# Transverse speed of sound and elastic constant C13 calculated for crystals of four elements

The following table contains calculated values of transverse speed of sound and elastic constant C13 for 7 crystals of four elements. The calculations were carried out in UPET with PET-OMAD-S.

```
crystal     structure  transverse speed of sound (km/s)  C13 (GPa)
AlIn4BP6         P3m1                             2.591         46
Zn3BeSeS3        P3m1                             2.941         42
LuAl2InAs4     P4/mmm                             2.043         37
SnPb4Te4Se        R3m                             1.595         36
CaMgGe2O6         R-3                             3.979         34
BaAlGeH          P3m1                             2.729         24
Ge3SnSe2S6       R-3m                             2.607         22
```

The elastic constant C13 does not follow the transverse speed of sound in any clear way for the crystals listed here. A mean elastic constant C13 of 27 GPa is found for the 3 crystals that contain germanium, and one of 40 GPa for all the others. The elastic constant C13 ranges from 22 GPa for Ge3SnSe2S6 to 46 GPa for AlIn4BP6.